Density and volume per atom for a set of crystals that contain gallium

For 8 crystals that contain gallium we tabulate the density and volume per atom. These are computed results, obtained with rVV10 using the unnamed code. Unlike the other columns, the mean atomic mass is fixed by the formula and was not computed.

```json
[
  {"crystal": "Ga2GeBi2Te7", "structure": "P-3m1", "density (g/cm³)": 6.66, "mean atomic mass (u)": 127, "volume per atom (Å³)": 31.7},
  {"crystal": "Ga3In3Sb2N4", "structure": "P3m1", "density (g/cm³)": 6.29, "mean atomic mass (u)": 71, "volume per atom (Å³)": 18.8},
  {"crystal": "Ga2GeSb2Te7", "structure": "P3m1", "density (g/cm³)": 6.06, "mean atomic mass (u)": 112, "volume per atom (Å³)": 30.8},
  {"crystal": "ScGa3GeTe7", "structure": "P3m1", "density (g/cm³)": 5.81, "mean atomic mass (u)": 102, "volume per atom (Å³)": 29.1},
  {"crystal": "Ga2GeSb2Se7", "structure": "P3m1", "density (g/cm³)": 5.54, "mean atomic mass (u)": 84, "volume per atom (Å³)": 25.2},
  {"crystal": "YGaGe2Se5", "structure": "P3m1", "density (g/cm³)": 5.19, "mean atomic mass (u)": 78, "volume per atom (Å³)": 24.8},
  {"crystal": "GaSe", "structure": "P6_3/mmc", "density (g/cm³)": 4.79, "mean atomic mass (u)": 74, "volume per atom (Å³)": 25.7},
  {"crystal": "Ga2GeSb2S7", "structure": "P3m1", "density (g/cm³)": 4.26, "mean atomic mass (u)": 57, "volume per atom (Å³)": 22.1}
]
```

Of the crystals listed, Ga2GeBi2Te7 has the largest volume per atom (31.7 Å³) and Ga3In3Sb2N4 the smallest (18.8 Å³). As a general trend, a crystal with a larger volume per atom tends to have a higher mean atomic mass too. The trend does not hold for GaSe and Ga2GeSb2Se7. Although the volume per atom of GaSe is larger (25.7 Å³ against 25.2 Å³), its mean atomic mass of 74 u is lower than the 84 u of Ga2GeSb2Se7. The 3 crystals that contain tellurium have a mean volume per atom of 30.5 Å³, the others a mean of 23.3 Å³.